This report covers 7 crystals that contain boron. Their minimum direct gaps were obtained from PBE calculations carried out in CP2K and are given in the following table. The geometries were not relaxed in the present calculations. They had been relaxed earlier with PBEsol. It should be stated that the mean atomic mass follows from the formula alone and is not a calculated quantity.

| crystal | minimum direct gap (eV) | mean atomic mass (u) |
|---|---|---|
| AlBN2 (P-4m2) | 3.1 | 16 |
| B6PN5 (P31m) | 3.6 | 14 |
| ScB3N4 (Cm) | 1.2 | 17 |
| Al2B2PN3 (P3m1) | 1.3 | 19 |
| HfCdB2O6 (R-3) | 4.6 | 41 |
| Al3InB2N6 (P1) | 3.5 | 25 |
| AlIn4BN6 (P3m1) | 0.2 | 48 |

The values of minimum direct gap are bounded by those of HfCdB2O6 and AlIn4BN6, at 4.6 eV and 0.2 eV respectively. The data do not show any evident connection between the minimum direct gap and the mean atomic mass.